Listed here are band gap, electron affinity, ionisation energy and surface energy for 11 films that contain chlorine. They were obtained from calculations with VASP 6.6.1 at the r2SCAN level.

<table>
<tr><th>crystal</th><th>crystal structure</th><th>film</th><th>band gap (eV)</th><th>electron affinity (eV)</th><th>ionisation energy (eV)</th><th>surface energy (J/m²)</th></tr>
<tr><td>SrCl2(100)</td><td>Pnnm</td><td>13.2 Å</td><td>5.71</td><td>2.074</td><td>7.788</td><td>0.293</td></tr>
<tr><td>CaClF(11-20)</td><td>P6_3/mmc</td><td>7.9 Å</td><td>6.17</td><td>1.182</td><td>7.349</td><td>0.588</td></tr>
<tr><td>CaBrCl(110)</td><td>P2/m</td><td>7.1 Å</td><td>5.23</td><td>2.094</td><td>7.322</td><td>0.302</td></tr>
<tr><td>PbClF(11-20)</td><td>P6_3/mmc</td><td>8.5 Å</td><td>4.39</td><td>2.607</td><td>6.993</td><td>0.297</td></tr>
<tr><td>K5Br2Cl3(100)</td><td>C2/m</td><td>19.9 Å</td><td>4.42</td><td>2.139</td><td>6.564</td><td>0.357</td></tr>
<tr><td>SrBiClO2(100)</td><td>Cmcm</td><td>5.7 Å</td><td>2.85</td><td>3.521</td><td>6.367</td><td>0.832</td></tr>
<tr><td>Rb2CuBr2Cl2(001)</td><td>Cmce</td><td>10.7 Å</td><td>0.83</td><td>5.516</td><td>6.341</td><td>0.156</td></tr>
<tr><td>ZrBN2Cl(100)</td><td>I-4m2</td><td>5.9 Å</td><td>2.11</td><td>4.091</td><td>6.205</td><td>0.757</td></tr>
<tr><td>YTeCl(11-20)</td><td>P6_3mc</td><td>4.2 Å</td><td>2.30</td><td>3.628</td><td>5.927</td><td>0.357</td></tr>
<tr><td>Mg2PCl(11-20)</td><td>P-6m2</td><td>9.0 Å</td><td>2.34</td><td>2.849</td><td>5.189</td><td>0.239</td></tr>
<tr><td>YH2Cl(11-20)</td><td>P6/mmm</td><td>15.2 Å</td><td>1.40</td><td>3.388</td><td>4.783</td><td>0.568</td></tr>
</table>

The band gap and the electron affinity broadly move in opposite directions: a larger band gap usually comes with a smaller electron affinity. YTeCl(11-20) and YH2Cl(11-20) do not follow this tendency. YTeCl(11-20) has the larger band gap (2.30 eV against 1.40 eV), but its electron affinity (3.628 eV) is larger than that of YH2Cl(11-20) (3.388 eV). In this table the band gap is largest for CaClF(11-20) and smallest for Rb2CuBr2Cl2(001), with values of 6.17 eV and 0.83 eV.